### Crystals of space group P6_222: calculated formation energy, lattice parameter a and bulk modulus

Using PET-OMat-S in UPET, we calculated the formation energy, lattice parameter a and bulk modulus of 9 crystals of space group P6_222, which the table below summarizes.

```
crystal  formation energy (eV/atom)  a (Å)  bulk modulus (GPa)
MoSi2                         −0.45   4.63              198.26
MoPb2                          0.74   5.54               92.31
Al2Sn                          0.16   5.31               55.78
TaVSi4                        −0.45   4.70              177.84
CrSn2                          0.37   5.35               72.19
Mg2Pd                         −0.52   5.47               65.23
WSi2                          −0.26   4.62              214.38
NbSi2                         −0.54   4.82              171.10
Mg2Pt                         −0.68   5.47               77.46
```

Where the lattice parameter a is larger, the bulk modulus is usually lower. Compared with Al2Sn, MoPb2 has a larger lattice parameter a (5.54 Å against 5.31 Å) but a higher bulk modulus (92.31 GPa against 55.78 GPa), contrary to the trend. The bulk modulus is highest for WSi2 (214.38 GPa) and lowest for Al2Sn (55.78 GPa). The mean bulk modulus is 190.39 GPa among the 4 crystals that contain silicon and 72.59 GPa among the rest.